We calculated the elastic constant C11 and product of resistivity and mean free path of 9 crystals of space group P3m1 that contain silicon. The method was PBEsol, and the program was the unnamed code.

| crystal | C11 (GPa) | resistivity × mean free path (×10⁻¹⁶ Ω m²) |
|---|---|---|
| HfWSi | 213.02 | 18.47 |
| ZrWSi | 206.83 | 14.67 |
| TiMoSi | 192.85 | 14.46 |
| ZrNbSi | 176.53 | 12.44 |
| HfNbSi | 190.17 | 12.26 |
| NbMoSiC | 288.51 | 11.79 |
| TiNbSi | 157.94 | 10.44 |
| NbSiC2 | 349.60 | 10.26 |
| NbVSi | 180.83 | 10.17 |

For these crystals, the elastic constant C11 and the product of resistivity and mean free path do not seem to be related.